For 6 crystals of 5 elements, the Young's modulus and elastic constant C44 given here were computed with PET-MAD-S 1.6+D3(BJ), using UPET.

```
crystal              Young's modulus (GPa)  C44 (GPa)
Ti2PdPtSiGe (P-4m2)                    170       80.7
NaLiHfMoO6 (R3)                        146       50.5
NaLiZrMoO6 (R3)                        129       41.5
NaLiTiMoO6 (R3)                         98       21.5
BaSrCa2N2Cl2 (R3m)                      89       36.8
Al2AsPSe4S4 (P-4)                       23        9.8
```

At 170 GPa, the Young's modulus of Ti2PdPtSiGe is the highest listed, whereas that of Al2AsPSe4S4, at 23 GPa, is the lowest. On the whole, the Young's modulus follows the elastic constant C44. Where the elastic constant C44 is higher, the Young's modulus is usually higher too. Among the crystals that break the pattern are BaSrCa2N2Cl2 and NaLiTiMoO6, where a higher elastic constant C44 for BaSrCa2N2Cl2 (36.8 GPa against 21.5 GPa) goes with a lower Young's modulus (89 GPa against 98 GPa). Replacing one element by the next one down its group raises the Young's modulus at every step: NaLiTiMoO6 98 GPa, NaLiZrMoO6 129 GPa, NaLiHfMoO6 146 GPa.